## Calculated minimum direct gap, volume per atom and density for crystals of space group P3m1

For this comparison I took 20 crystals of space group P3m1 and calculated their minimum direct gap, volume per atom and density with optB88-vdW, using VASP 6.6.1. Unlike the other values, the mean atomic mass comes straight from the chemical formula.

```
crystal     minimum direct gap (eV)  mean atomic mass (u)  volume per atom (Å³)  density (g/cm³)
SnPb5TeSe5                     0.34                   140                 30.23            7.678
GeBi3SbSe7                     0.24                   115                 28.06            6.777
ZrAsBr                         1.73                    82                 26.75            5.090
Al2SbAs                        0.27                    63                 26.69            3.898
Al2SbP                         0.27                    52                 25.15            3.411
SnSeS                          1.01                    77                 25.04            5.078
ZrSeS                          1.22                    67                 24.31            4.604
HfSeS                          1.57                    97                 23.93            6.698
Al2InAsP2                      1.45                    51                 23.43            3.611
Ge2BiSbS5                      0.62                    71                 23.41            5.015
Al2GaAs2P                      1.20                    51                 22.57            3.734
SiGe                           0.65                    50                 21.93            3.814
SiSeS                          1.40                    46                 20.30            3.792
MoSeS                          0.72                    69                 19.65            5.832
W2SeS3                         1.32                    90                 19.04            7.892
Mo2SeS3                        1.20                    61                 18.94            5.364
YScInN3                        2.08                    48                 13.00            6.189
GeC                            2.84                    42                 12.48            5.631
GeC5                           2.43                    22                  7.90            4.646
SiC5                           3.40                    15                  7.33            3.328
```

SnPb5TeSe5 has the largest volume per atom here (30.23 Å³), while SiC5 sits at the other end with 7.33 Å³. I see a general tendency for the volume per atom to be larger when the mean atomic mass is higher. It is a tendency, not a law. The rule does not hold for W2SeS3 compared with Al2SbP. Its mean atomic mass is higher (90 u versus 52 u), but its volume per atom is smaller (19.04 Å³ versus 25.15 Å³). I found another exception in MoSeS and Al2InAsP2. Although MoSeS has the higher mean atomic mass of the two, 69 u versus 51 u, its volume per atom is smaller: 19.65 Å³ against 23.43 Å³ for Al2InAsP2. The 3 crystals that contain carbon average 9.24 Å³ in volume per atom. The remaining ones average 23.08 Å³.